### A table of band gap, volume per atom and density for crystals of space group R-3m

This table gathers calculated values of band gap, volume per atom and density for 10 crystals of space group R-3m. The calculations used WC and were run in SIESTA.

```
crystal,band gap (eV),volume per atom (Å³),density (g/cm³)
ZnSnS2,0.0,19.8,5.20
AlAgO2,1.5,11.1,6.23
Zn2Al3GaO8,3.6,9.8,4.95
MgZrN2,1.0,11.5,5.19
RbYO2,3.6,16.8,5.10
NaLaO2,4.0,16.0,5.04
KLaO2,3.8,18.3,4.77
RbLaO2,3.4,19.2,5.54
BaPbBr6,0.0,33.6,5.09
BaPbCl6,0.0,28.2,4.10
```

In this set, the density spans 4.10 g/cm³ (BaPbCl6) to 6.23 g/cm³ (AlAgO2). The band gap does not follow the density in any obvious way here. For RbYO2 and BaPbBr6, the density is almost the same (5.10 g/cm³ and 5.09 g/cm³), while the band gap differs markedly (3.6 eV and 0.0 eV). The series NaLaO2 5.04 g/cm³, KLaO2 4.77 g/cm³, RbLaO2 5.54 g/cm³ gives a density without a consistent direction.